Computed values: density of states near the Fermi level, work function and mean nearest-neighbour distance of films with (11-20) faces

In this example, Quantum ESPRESSO and PBEsol were used to calculate the density of states near the Fermi level, work function and mean nearest-neighbour distance for 14 films with (11-20) faces, and the results are collected in the table below.

| crystal | crystal structure | film | DOS within 0.2 eV of the Fermi level (states/eV per atom) | work function (eV) | mean nearest-neighbour distance (Å) |
|---|---|---|---|---|---|
| SrLa(11-20) | WC type | 7.7 Å | 1.88 | 2.650 | 3.5519 |
| ZrHf3N4(11-20) | R-3m | 8.0 Å | 0.53 | 3.596 | 2.1591 |
| Ti2CN(11-20) | R-3m | 9.0 Å | 0.45 | 3.718 | 2.0472 |
| Nb3VN4(11-20) | P-6m2 | 7.3 Å | 0.58 | 4.007 | 2.0462 |
| VN(11-20) | WC type | 4.1 Å | 1.01 | 4.063 | 1.9354 |
| TaMoCN(11-20) | P-6m2 | 4.4 Å | 0.65 | 4.096 | 2.0661 |
| NbN(11-20) | – | 7 Å, Nb at the surface | 0.55 | 4.123 | 2.1313 |
| Al3Co(11-20) | R-3m | 7.0 Å | 0.70 | 4.218 | 2.4638 |
| TaVN2(11-20) | P-6m2 | 4.3 Å | 0.67 | 4.242 | 1.9930 |
| CuPtSn2(11-20) | P-3m1 | 6.2 Å | 0.48 | 4.360 | 2.6226 |
| Al4NiRu(11-20) | R-3m | 4.0 Å | 0.72 | 4.393 | 2.3851 |
| TaW2C3(11-20) | P-6m2 | 4.4 Å | 0.75 | 4.443 | 2.0797 |
| CoPd(11-20) | R-3m | 5.3 Å | 1.23 | 4.631 | 2.4344 |
| Si5Ge4C(11-20) | R3m | 5.6 Å | 0.32 | 4.703 | 2.2597 |

Next, look at mean nearest-neighbour distance against work function. Here the values do not follow any clear pattern. A quick scan shows that the mean nearest-neighbour distance ranges from 1.9354 Å for VN(11-20) up to 3.5519 Å for SrLa(11-20).